**Values of ionisation energy, band gap, surface energy and electron affinity calculated for films that contain sulfur**

Below are the ionisation energy, band gap, surface energy and electron affinity of 11 films that contain sulfur, obtained from r2SCAN calculations in VASP 6.6.1.

```
crystal               crystal structure    film  ionisation energy (eV)  band gap (eV)  surface energy (J/m²)  electron affinity (eV)
Rb2S(111)                  antifluorite   4.5 Å                     3.0          2.104                  0.177                   0.860
BaCSNCl(010)                     P2_1/m   9.3 Å                     5.9          4.510                  0.308                   1.423
NaHS(100)                        P2_1/m  11.3 Å                     5.2          3.658                  0.326                   1.510
MgS(11-20)                     wurtzite   6.0 Å                     6.4          3.841                  0.674                   2.556
Lu4S5O(100)                          C2   9.8 Å                     5.8          2.915                  0.723                   2.924
CdPbSeS(11-20)                      R3m   8.1 Å                     5.0          1.886                  0.320                   3.117
BPS4(100)                           I-4   7.9 Å                     5.8          2.271                  0.647                   3.510
BiS2(001)                          C2/m  13.2 Å                     5.2          1.494                  0.158                   3.710
ZnHgTeS(11-20)                     P3m1   8.6 Å                     5.8          1.508                  0.203                   4.272
RhSbS(001)                        P2_13  12.0 Å                     5.0          0.405                  1.056                   4.618
Zn2CdHg3Se3S3(10-10)               P31m  18.5 Å                     5.8          1.026                  0.261                   4.769
```

The lowest surface energy, 0.158 J/m², belongs to BiS2(001), and the highest, 1.056 J/m², to RhSbS(001). The band gap and the surface energy show no clear relation in this table.